**Results for crystals of space group I4/m that contain fluorine: net spin moments per atom**

The table lists the net spin moments per atom of 11 crystals of space group I4/m that contain fluorine, as calculated with r2SCAN in VASP. The structures entering these calculations were taken from an earlier relaxation with PBE+U. The column of mean atomic mass requires no calculation, as it is determined by the formula.

| crystal | net moment per atom (μB) | mean atomic mass (u) |
|---|---|---|
| BaNaV2F11 | 0.000 | 31.41 |
| SrV2TlF11 | 0.000 | 40.19 |
| BaV2AgF11 | 0.133 | 37.07 |
| BaTi2FeF11 | 0.340 | 33.19 |
| SrV2CuF11 | 0.167 | 30.80 |
| SrLiV2F11 | 0.000 | 27.03 |
| BaV2CuF11 | 0.201 | 34.12 |
| RbK2NiF6 | 0.100 | 33.63 |
| SrCr2TlF11 | 0.400 | 40.33 |
| RbMn3F12 | 0.625 | 29.89 |
| NaSrV2F11 | 0.133 | 28.10 |

Within this table, the net spin moment per atom and the mean atomic mass appear to be unrelated. The mean net spin moment per atom is 0.091 μB for the 7 crystals that contain vanadium and 0.366 μB for the others.

It should be borne in mind that such calculations do not establish whether every one of these crystals can be made. Some are known only on paper.